This table holds calculated values, not measured ones: the volume per atom and density of 9 crystals that contain tellurium, obtained with PBE in VASP. Unlike the other columns, the mean atomic mass follows from the formula alone.

```
crystal             volume per atom (Å³)  mean atomic mass (u)  density (g/cm³)
Mg2Cd2TeSe3 (Pmm2)                29.937                 79.74             4.42
Zn2TeS (R3m)                      24.735                 72.60             4.87
Mg5TeSeS3 (Imm2)                  25.801                 42.43             2.73
BiTe (R-3m)                       33.734                168.29             8.28
Sc2Ge2Te3S2 (Cm)                  26.506                 75.79             4.75
GaTe (CsCl type)                  25.274                 98.66             6.48
Mn2FeTe3 (R32)                    21.075                 91.42             7.20
ZnCd2Te3 (Cm)                     33.929                112.17             5.49
ZnPbTe2 (I4/mcm)                  28.989                131.94             7.56
```

- Of all the crystals here, BiTe has the highest density (8.28 g/cm³), while Mg5TeSeS3 has the lowest (2.73 g/cm³).
- On the whole, the density is higher where the mean atomic mass is higher, though not in every case.
- Compare Mg2Cd2TeSe3 with Zn2TeS. Although Mg2Cd2TeSe3 has the higher mean atomic mass, 79.74 u against 72.60 u, its density of 4.42 g/cm³ is lower than that of Zn2TeS, 4.87 g/cm³.
- Although the atoms of Mg2Cd2TeSe3 are heavier than those of Zn2TeS, Mg2Cd2TeSe3 is less dense. This follows from its larger volume per atom: 29.937 Å³, compared with 24.735 Å³.
- The same kind of exception occurs with ZnCd2Te3 and Mn2FeTe3. Although ZnCd2Te3 has a higher mean atomic mass (112.17 u, versus 91.42 u for Mn2FeTe3), its density is lower, namely 5.49 g/cm³ versus 7.20 g/cm³.
- Compared with Mn2FeTe3, ZnCd2Te3 has the heavier atoms and still the lower density, because its volume per atom of 33.929 Å³ exceeds the 21.075 Å³ of Mn2FeTe3.

I should add that such calculations leave open whether each of these crystals can be made. Some of them exist only on paper.